## Overview of work function, density of states near the Fermi level, mean nearest-neighbour distance and surface energy in films that contain thorium

The table lists the work function, density of states near the Fermi level, mean nearest-neighbour distance and surface energy of 9 films that contain thorium, calculated with PBEsol in the unnamed plane-wave code.

```
crystal        crystal structure    film  work function (eV)  DOS within 0.2 eV of the Fermi level (states/eV per atom)  mean nearest-neighbour distance (Å)  surface energy (J/m²)
ThB12(001)                 Fm-3m  11.3 Å                4.99                                                      0.285                                1.781                   3.74
Th3B2C3(110)                P2/m  10.4 Å                2.73                                                      0.350                                2.012                   1.16
ThRu2B2(001)                Fddd   5.0 Å                3.32                                                      0.368                                2.148                   2.43
ThNi2P2(100)              P4/nmm   8.1 Å                4.03                                                      0.485                                2.359                   1.41
ThAlRh(10-10)              P-62m   6.1 Å                2.95                                                      0.689                                2.674                   1.63
ThGe2(100)                  Cmmm   8.0 Å                4.02                                                      0.819                                2.749                   1.24
Th3Si2(101)               P4/mbm   3.6 Å                3.23                                                      1.410                                2.766                   1.76
Th3Ge2(101)               P4/mbm   7.3 Å                3.34                                                      0.916                                2.870                   1.63
ThBi2(100)                P4/nmm   4.5 Å                4.67                                                      0.496                                3.097                   0.84
```

Of all entries, ThBi2(100) has the largest mean nearest-neighbour distance, 3.097 Å, and ThB12(001) the smallest, 1.781 Å. As a tendency, the density of states near the Fermi level grows with the mean nearest-neighbour distance across these crystals. Against this tendency, ThBi2(100) combines a larger mean nearest-neighbour distance than ThGe2(100) (3.097 Å against 2.749 Å) with a density of states near the Fermi level that is lower (0.496 states/eV per atom against 0.819 states/eV per atom). In mean nearest-neighbour distance, ThGe2(100) and Th3Si2(101) are close, at 2.749 Å and 2.766 Å, yet in density of states near the Fermi level they are well apart, at 0.819 states/eV per atom and 1.410 states/eV per atom.